**Computed maximum atomic spin moment, substitution energy and maximum gap near the Fermi level for point defects in crystals that contain boron**

All entries in the table come from PBEsol calculations in VASP and give the maximum atomic spin moment, substitution energy and maximum gap near the Fermi level of 7 point defects in crystals that contain boron.

<table>
<tr><th>crystal</th><th>crystal structure</th><th>defect</th><th>max. spin moment of an atom (μB)</th><th>substitution energy (eV)</th><th>max. gap near the Fermi level (eV)</th></tr>
<tr><td>CrBO3</td><td>R-3c</td><td>Fe-doped, cell of 40 atoms</td><td>2.83</td><td>2.4</td><td>0.5</td></tr>
<tr><td>Sr2MgB2S6</td><td>C2/m</td><td>P-doped, cell of 33 atoms</td><td>0.30</td><td>2.3</td><td>0.6</td></tr>
<tr><td>AgBC4N4</td><td>P-43m</td><td>Al-doped, cell of 40 atoms</td><td>0.54</td><td>3.1</td><td>1.6</td></tr>
<tr><td>GaBN2</td><td>P3m1</td><td>Sn-doped, cell of 48 atoms</td><td>0.18</td><td>4.5</td><td>1.7</td></tr>
<tr><td>AlBN2</td><td>P-4m2</td><td>Pb-doped, cell of 32 atoms</td><td>0.14</td><td>8.5</td><td>2.2</td></tr>
<tr><td>BN</td><td>Cmc2_1</td><td>Si-doped, +1% biaxial strain in the (11-20) plane, cell of 32 atoms</td><td>0.19</td><td>11.1</td><td>2.8</td></tr>
<tr><td>MgTiB2O6</td><td>R-3</td><td>Sc-doped, cell of 40 atoms</td><td>0.06</td><td>1.3</td><td>2.8</td></tr>
</table>

The maximum atomic spin moment is usually smaller where the maximum gap near the Fermi level is larger. Si-doped BN runs against this trend: its maximum gap near the Fermi level is larger than that of Pb-doped AlBN2 (2.8 eV against 2.2 eV), yet its maximum atomic spin moment is larger (0.19 μB against 0.14 μB). Each defect is neutral, and its energy assumes that atoms are exchanged with the pure elements.